### Calculated density of states near the Fermi level and defect formation energy across tin vacancies

Below are calculated density of states near the Fermi level and defect formation energy for 16 tin vacancies. The calculations used PBE and ran in VASP 6.6.1.

| crystal | crystal structure | defect | DOS within 0.4 eV of the Fermi level (states/eV per atom) | defect formation energy (eV) |
|---|---|---|---|---|
| KInSn | half-Heusler | Sn vacancy, cell of 23 atoms | 0.3 | -0.2 |
| Ge7Sn | P-43m | Sn vacancy, cell of 31 atoms | 0.3 | 2.5 |
| SnGeSiC | R3m | Sn vacancy, cell of 27 atoms | 0.3 | 3.4 |
| Ta6InSn | Pm-3 | Sn vacancy, cell of 31 atoms | 1.2 | 4.0 |
| Si2GeSn | P3m1 | Sn vacancy, cell of 35 atoms | 0.2 | 1.3 |
| Ge2Sn | P3m1 | Sn vacancy (site 2 of 2), cell of 23 atoms | 0.3 | 2.4 |
| SiGe4Sn3 | P3m1 | Sn vacancy (site 1 of 3), cell of 31 atoms | 0.2 | 2.3 |
| TiSnSeS3 | Ima2 | Sn vacancy, cell of 23 atoms | 0.2 | 2.4 |
| SiGeSn2 | R3m | Sn vacancy (next to 1 Si and 3 Sn), cell of 27 atoms | 0.3 | 0.4 |
| Li2AgSn | Heusler | Sn vacancy, cell of 31 atoms | 0.3 | 0.9 |
| GaPt6Sn | P4/mmm | Sn vacancy, cell of 31 atoms | 0.6 | 2.7 |
| CdPt2Sn | P-6m2 | Sn vacancy, cell of 31 atoms | 0.3 | 2.9 |
| GeSn2C | R3m | Sn vacancy (3-fold site), cell of 27 atoms | 0.3 | 2.0 |
| Si3Sn | P-6m2 | Sn vacancy, cell of 31 atoms | 0.2 | 1.9 |
| Si4GeSn2C5 | Pm | Sn vacancy (site 2 of 2), cell of 23 atoms | 0.2 | 3.4 |
| AgSnSe2 | R-3m | Sn vacancy, cell of 27 atoms | 0.4 | 1.5 |

The defect formation energy ranges from -0.2 eV for the Sn vacancy in KInSn up to 4.0 eV for the Sn vacancy in Ta6InSn. Does the density of states near the Fermi level follow the defect formation energy here? Not in any clear way. Each defect is neutral. Its energy is given for atoms exchanged with the pure elements.